### Calculated density and mean nearest-neighbour distance for crystals of two elements

Below, the density and mean nearest-neighbour distance of 7 crystals of two elements are shown. These values were obtained from non-SCC DFTB calculations in DFTB+ 25.1. The mean atomic mass is not a result of the calculations. It follows from the formula.

```
crystal          mean atomic mass (u)  density (g/cm³)  mean nearest-neighbour distance (Å)
SiO2 (fluorite)                  20.0             4.45                               1.9376
SiO2 (Pa-3)                      20.0             4.76                               1.7909
Si3N4 (P6_3/m)                   20.0             3.18                               1.7338
SiO2 (P6_222)                    20.0             2.55                               1.5891
SiO2 (C222_1)                    20.0             2.39                               1.5868
SiO2 (Pccn)                      20.0             2.55                               1.5857
SiO2 (Fddd)                      20.0             2.54                               1.5854
```

On the whole, the mean nearest-neighbour distance is larger in crystals whose density is higher. The trend is not without exceptions. Against this tendency, the mean nearest-neighbour distance of SiO2 (Pa-3) (1.7909 Å) is smaller than that of SiO2 (fluorite) (1.9376 Å), although SiO2 (Pa-3) has a higher density (4.76 g/cm³ against 4.45 g/cm³). The mean nearest-neighbour distance ranges from 1.5854 Å for SiO2 (Fddd) to 1.9376 Å for SiO2 (fluorite).